## Volume per atom, density and formation energy of crystals that contain sulfur

The table lists the volume per atom, density and formation energy of 8 crystals that contain sulfur, calculated with rev-vdW-DF2 in VASP.

```
crystal,structure,volume per atom (Å³),density (g/cm³),formation energy (eV/atom)
VSbS3,P3m1,23.05,3.9,-0.517
Pt4Se7S,P3m1,20.24,9.3,-0.384
NbSn2S6,P-3m1,21.62,4.5,-0.698
TaReSe2S2,P3m1,19.72,8.3,-0.637
BeS,wurtzite,14.40,2.4,-1.222
In4Se3S,Cm,29.03,5.2,-0.510
Ti2W2Te6SeS,Pm,24.84,7.5,-0.461
MnH4SCl2O,C2,14.79,2.2,-0.764
```

Sorted by formation energy, the crystals fall roughly into the same order by density. A higher formation energy usually comes with a higher density. Compare In4Se3S (formation energy -0.510 eV/atom, density 5.2 g/cm³) with TaReSe2S2 (formation energy -0.637 eV/atom, density 8.3 g/cm³). The formation energy is higher for In4Se3S, but the density is lower, contrary to the tendency.